## Longitudinal speed of sound, effective electron mass and Poisson's ratio for a set of crystals of space group Pmn2_1

The table lists the longitudinal speed of sound, effective electron mass and Poisson's ratio of 8 crystals of space group Pmn2_1, calculated with PBE in the unnamed plane-wave code.

\begin{tabular}{lrrr}
\hline
crystal & longitudinal speed of sound (km/s) & electron mass (mₑ) & Poisson's ratio \\
\hline
LiAgCl2 & 3.163 & 0.4 & 0.39 \\
MgAg2SiS4 & 4.582 & 0.2 & 0.36 \\
LiAgH2 & 4.026 & 0.6 & 0.28 \\
PbSO4 & 3.180 & 0.8 & 0.27 \\
MgAu2SiS4 & 2.090 & 0.5 & 0.25 \\
OsSbP & 5.425 & 0.6 & 0.22 \\
OsAsP & 5.988 & 0.8 & 0.21 \\
FeTeS & 5.769 & 1.4 & 0.20 \\
\hline
\end{tabular}

The effective electron mass tends to fall as the Poisson's ratio rises. PbSO4 and OsSbP run against this tendency. PbSO4 has the higher Poisson's ratio, 0.27 against 0.22, but its effective electron mass, 0.8 mₑ, is larger than the 0.6 mₑ of OsSbP. Highest value of effective electron mass: FeTeS, 1.4 mₑ. Lowest value: MgAg2SiS4, 0.2 mₑ. The 3 crystals that contain silver have a mean effective electron mass of 0.4 mₑ. The others have a mean of 0.8 mₑ.